Listed below are the volume per atom, band gap and density of 12 crystals of space group P2_1/c that contain oxygen, as calculated with PBE in Quantum ESPRESSO 7.5. The mean atomic mass is not a result of the calculations. It follows directly from the chemical formula.

| crystal | volume per atom (Å³) | band gap (eV) | mean atomic mass (u) | density (g/cm³) |
|---|---|---|---|---|
| Hg3Cl2O2 | 20.96 | 0.36 | 101 | 7.98 |
| TiWO4 | 11.13 | 0.00 | 49 | 7.35 |
| Ag3O4 | 13.93 | 0.00 | 55 | 6.60 |
| Sr2ZrHfO6 | 14.04 | 3.87 | 54 | 6.40 |
| La2ScInO6 | 13.99 | 3.53 | 53 | 6.34 |
| TiSnO4 | 10.63 | 1.84 | 38 | 6.00 |
| La2MgTiO6 | 12.47 | 3.26 | 45 | 5.94 |
| SnSiO4 | 10.13 | 1.88 | 35 | 5.76 |
| TiGeO4 | 10.23 | 1.50 | 31 | 4.99 |
| VMnO4 | 9.92 | 0.00 | 28 | 4.74 |
| TiSiO4 | 9.30 | 1.51 | 23 | 4.17 |
| Na2ZnO2 | 13.71 | 1.47 | 29 | 3.47 |

Across the table, a higher mean atomic mass is mostly found in crystals whose density is higher. Not every pair follows this. TiWO4 has a higher density than Sr2ZrHfO6, 7.35 g/cm³ against 6.40 g/cm³, yet its mean atomic mass is lower: 49 u against 54 u. Because density is mean atomic mass over volume per atom, Sr2ZrHfO6 can be less dense than TiWO4 while having the heavier atoms. Each atom of Sr2ZrHfO6 occupies 14.04 Å³, whereas in TiWO4 it occupies 11.13 Å³. Along TiSiO4 4.17 g/cm³, TiGeO4 4.99 g/cm³, TiSnO4 6.00 g/cm³, where one element moves down its group of the periodic table, the density goes up at every step.